## Volume per atom, formation energy and density for a set of crystals that contain molybdenum

The table lists the volume per atom, formation energy and density of 10 crystals that contain molybdenum, calculated with SevenNet-0 in SevenNet 0.13.0.

| crystal | structure | volume per atom (Å³) | formation energy (eV/atom) | density (g/cm³) |
|---|---|---|---|---|
| NiMo2 | fluorite | 16.05 | 0.535 | 8.644 |
| TiMo7 | P2/m | 15.94 | −0.101 | 9.371 |
| MnZnAl9Mo | P-6m2 | 15.69 | −0.161 | 4.049 |
| V3Mo2 | R-3m | 14.38 | −0.127 | 7.963 |
| CoMo | P4/mmm | 12.95 | 0.028 | 9.931 |
| TaWMo2N2 | P2_1/m | 12.38 | −0.501 | 13.067 |
| ZrMoCN | R3m | 11.25 | −0.778 | 7.869 |
| ZrTiMoN3 | P3m1 | 10.61 | −1.204 | 7.229 |
| WMo2N3 | P6_3/mmc | 10.25 | −0.405 | 11.281 |
| TiMoN2 | P-3m1 | 10.02 | −1.038 | 7.117 |

The highest formation energy in the table is found for NiMo2, with 0.535 eV/atom. The lowest formation energy is that of ZrTiMoN3, with −1.204 eV/atom. A higher formation energy is mostly accompanied by a larger volume per atom in this table. Although the formation energy of CoMo (0.028 eV/atom) is higher than that of MnZnAl9Mo (−0.161 eV/atom), the volume per atom of CoMo (12.95 Å³) is smaller than that of MnZnAl9Mo (15.69 Å³). Averaged over the 5 crystals that contain nitrogen, the formation energy is −0.785 eV/atom, while the other crystals give a mean of 0.035 eV/atom.